## Density, volume per atom and band gap of crystals that contain mercury

For 9 crystals that contain mercury we have calculated the density, volume per atom and band gap with PBEsol, and the runs were done in VASP 6.6.1. The results are tabulated below.

\begin{tabular}{lrrrr}
\hline
crystal & structure & density (g/cm³) & volume per atom (Å³) & band gap (eV) \\
\hline
CaHg2As2 & I4/mmm & 7.89 & 24.88 & 0.000 \\
EuCdHgPd & F-43m & 11.01 & 21.54 & 0.000 \\
HgPbSeS & P4/mmm & 8.86 & 24.30 & 0.000 \\
ErHgSn & half-Heusler & 10.07 & 26.74 & 0.000 \\
Sr2HgN2 & I4/mmm & 6.75 & 19.88 & 0.216 \\
Cd3Hg2S5 & I-4m2 & 5.95 & 25.10 & 0.287 \\
CdHgSn2Te4 & Cm & 7.09 & 31.06 & 0.415 \\
Mg3Cd4HgSe4S4 & P3m1 & 4.71 & 25.74 & 1.161 \\
Cd2HgF6 & C2/c & 7.39 & 13.47 & 1.880 \\
\hline
\end{tabular}

Density and band gap broadly run against each other here: a higher density usually comes with a smaller band gap. Compare Cd2HgF6 and Cd3Hg2S5. Although Cd2HgF6 has the higher density (7.39 g/cm³, with 5.95 g/cm³ for Cd3Hg2S5), its band gap is larger, at 1.880 eV against 0.287 eV. Splitting the table, the 5 crystals that contain cadmium average 0.749 eV in band gap, and the rest average 0.054 eV.